A table of work function and density of states near the Fermi level for films that contain germanium

Each row of the table is one of 6 films that contain germanium. The work function and density of states near the Fermi level are given for each. The calculations used PBEsol+SOC and were run in GPAW. Keep in mind where the structures come from. They were relaxed earlier with PBEsol.

```
crystal           crystal structure                    film  work function (eV)  DOS within 0.2 eV of the Fermi level (states/eV per atom)
Pt6Si3GeSn2(100)                  –  7 Å, Sn at the surface                 4.3                                                      0.355
Re2SiGe(100)                   P2_1                   9.6 Å                 4.5                                                      0.683
Ti2Pt6Si3Ge(100)                  –  7 Å, Ti at the surface                 4.6                                                      0.546
MoSiGe(110)                    I4mm                  11.5 Å                 4.3                                                      0.536
NbGe2(0001)                  P6_222                   6.8 Å                 4.2                                                      0.981
Zr2Pt6Si3Ge(100)                  –  7 Å, Zr at the surface                 3.1                                                      0.424
```

In this set, NbGe2(0001) has the highest density of states near the Fermi level: 0.981 states/eV per atom. Pt6Si3GeSn2(100) lies at the other end, with 0.355 states/eV per atom. Look at the work function and density of states near the Fermi level columns side by side. No clear trend appears in this set. Compare two groups. Group one: the 3 crystals that contain platinum, with a mean density of states near the Fermi level of 0.442 states/eV per atom. Group two: the rest, with 0.733 states/eV per atom.